The table lists the densities of 17 crystals that contain titanium, calculated with RPBE in SIESTA. The column for the mean atomic mass is derived from the chemical formula of each crystal.

| crystal | structure | density (g/cm³) | mean atomic mass (u) |
|---|---|---|---|
| TiO2 | Fd-3m | 1.77 | 27 |
| ZrTiSi2O8 | P3 | 2.21 | 27 |
| SrTiO3 | Imma | 4.89 | 37 |
| Ti3AlN | Pm-3m | 4.26 | 37 |
| TiNiSi2 | Pmmn | 4.91 | 41 |
| TiMoN2 | P6_3/mmc | 7.06 | 43 |
| Hf2Ti3O10 | R-3m | 7.10 | 44 |
| BaTiO3 | cubic perovskite | 5.80 | 47 |
| BaTiO3 | R3m | 5.55 | 47 |
| Ba2ZrTiO6 | Amm2 | 5.83 | 51 |
| Ba2ZrTiO6 | P4/mmm | 5.87 | 51 |
| Zr2HfTiN4 | P4/mmm | 8.22 | 58 |
| PbTiO3 | cubic perovskite | 7.88 | 61 |
| HfTiMoN3 | P3m1 | 9.40 | 61 |
| Sr2Ti2Sb2OF2 | I4/mmm | 5.01 | 63 |
| TiWC | P3m1 | 10.51 | 81 |
| TiTaPtRu | Pmmm | 13.57 | 131 |

A tendency is seen for the mean atomic mass to be higher where the density is higher. One deviation is found for Hf2Ti3O10 and Sr2Ti2Sb2OF2. The density is 7.10 g/cm³ for Hf2Ti3O10 and 5.01 g/cm³ for Sr2Ti2Sb2OF2, while the mean atomic mass is 44 u and 63 u, so the mean atomic mass of Hf2Ti3O10 is lower despite its higher density.

The lower density of Sr2Ti2Sb2OF2 compared with Hf2Ti3O10 is explained by its volume per atom, 20.9 Å³ against 10.3 Å³, which outweighs its heavier atoms. Among the listed crystals, the density of TiTaPtRu is highest and that of TiO2 is lowest, with 13.57 g/cm³ and 1.77 g/cm³ respectively.